None of the numbers below were measured. The longitudinal speed of sound and elastic constant C13 of these 13 crystals of space group P-6m2 were calculated with EAM in LAMMPS.

```
crystal	longitudinal speed of sound (km/s)	C13 (GPa)
Cu7Au	3.83	73.9
NiAg9	3.83	71.4
Ag3Pd	3.84	72.0
NiAg3	3.95	72.8
CoCuAg2	4.34	89.3
Fe3Pd	4.49	73.2
Co2CuAg	4.65	96.3
Fe2CoPd	4.79	99.0
FeCo2Pd	4.90	103.9
Co3Ag	4.91	105.1
TiCo2Ag	4.99	87.2
Co3Pd	5.13	121.3
Co3Cu	5.31	96.5
```

Split the table in two. The 8 crystals that contain cobalt average 4.88 km/s in longitudinal speed of sound, the others 3.99 km/s. Here elastic constant C13 and longitudinal speed of sound go hand in hand. Where the elastic constant C13 is higher, the longitudinal speed of sound is usually higher too. Not every crystal fits. Fe2CoPd has an elastic constant C13 of 99.0 GPa and TiCo2Ag one of 87.2 GPa, so the elastic constant C13 of Fe2CoPd is higher. Yet the longitudinal speed of sound of Fe2CoPd is lower: 4.79 km/s against 4.99 km/s.